Here we look at 8 films that contain arsenic. Their band gap, ionisation energy and electron affinity were calculated with RPBE, using VASP 6.6.1, and are collected in the table. The crystal structures used here had been relaxed beforehand with PBE.

| crystal | crystal structure | film | band gap (eV) | ionisation energy (eV) | electron affinity (eV) |
|---|---|---|---|---|---|
| BiAsO4(001) | I4_1/a | 5.9 Å | 2.57 | 7.2 | 4.59 |
| BeGeAs2(11-20) | R3m | 3.9 Å | 0.99 | 5.3 | 4.28 |
| PbAs2O6(11-20) | P-31m | 7.5 Å | 2.93 | 7.2 | 4.22 |
| AlGa2As3(100) | Imm2 | 10.2 Å | 0.90 | 5.0 | 4.09 |
| Al2Ga3As5(100) | Imm2 | 8.1 Å | 1.21 | 5.1 | 3.85 |
| AlIn2SbAs2(100) | Imm2 | 8.7 Å | 0.97 | 4.8 | 3.82 |
| AlGaInAs3(010) | Imm2 | 8.3 Å | 1.13 | 4.9 | 3.81 |
| K2PdAs2(100) | Cmcm | 13.2 Å | 0.23 | 2.5 | 2.23 |

In this set, no crystal has an electron affinity above that of BiAsO4(001) (4.59 eV), and none has one below that of K2PdAs2(100) (2.23 eV). On the whole, a higher ionisation energy goes with a larger electron affinity in this table. Check PbAs2O6(11-20) and BeGeAs2(11-20) for yourself. PbAs2O6(11-20) has the higher ionisation energy (7.2 eV, against 5.3 eV for BeGeAs2(11-20)), yet its electron affinity (4.22 eV) is smaller than that of BeGeAs2(11-20) (4.28 eV).